### Computed band gap and ionisation energy for a set of sheets that contain zirconium

For 8 sheets that contain zirconium, the table reports the band gap and ionisation energy. All entries come from PBE calculations that we run in GPAW. We relax all crystal structures with PBE+D3(BJ) before these calculations.

```
crystal                    form  band gap (eV)  ionisation energy (eV)
ZrHf2S6                2 layers           1.07                   6.340
ZrHfS4                 2 layers           1.03                   6.348
ZrS2        parallel, S over Zr           0.80                   6.344
ZrSe2              single layer           0.72                   6.243
ZrHfSe2S2              2 layers           0.54                   5.712
ZrHf3Se4S4             2 layers           0.50                   5.704
ZrSeS              single layer           0.50                   5.725
ZrHf3Se8               2 layers           0.35                   5.450
```

The table spans band gap values between 0.35 eV, for ZrHf3Se8, and 1.07 eV, for ZrHf2S6. The ionisation energy and the band gap follow a common trend: where the ionisation energy is higher, the band gap is usually larger too. One exception is ZrHfS4: its ionisation energy is higher than that of ZrHf2S6 (6.348 eV against 6.340 eV), yet its band gap is smaller (1.03 eV against 1.07 eV).